## Crystals that contain sulfur: mean nearest-neighbour distance and band gap

We calculated the mean nearest-neighbour distance and band gap of 14 crystals that contain sulfur with optB86b-vdW, using VASP 6.6.1, and collect the values below.

\begin{tabular}{lrr}
\hline
crystal & mean nearest-neighbour distance (Å) & band gap (eV) \\
\hline
KVCu3S4 (P-43m) & 2.33 & 0.0 \\
Mg2Zn3SeS4 (R3m) & 2.39 & 1.8 \\
Al2GaAg3S6 (P31m) & 2.42 & 1.4 \\
NbFeSe2S2 (P-6m2) & 2.44 & 0.0 \\
AgGaS2 (P3m1) & 2.45 & 0.8 \\
Zr2SN (P4/mmm) & 2.46 & 0.0 \\
ReMoSe2S2 (P-6m2) & 2.48 & 0.0 \\
Mo2Se3S (P3m1) & 2.50 & 0.8 \\
Ga4Te2SeS (P3m1) & 2.50 & 0.2 \\
TiSnS4 (P-3m1) & 2.51 & 0.4 \\
K2PdS2 (Immm) & 2.72 & 1.0 \\
Ge2TeS (R3m) & 2.73 & 0.6 \\
SnPbSeS (Pmm2) & 2.88 & 0.0 \\
Y2Te2S (P-6m2) & 2.89 & 0.7 \\
\hline
\end{tabular}

In these data, the mean nearest-neighbour distance does not follow the band gap in any clear way.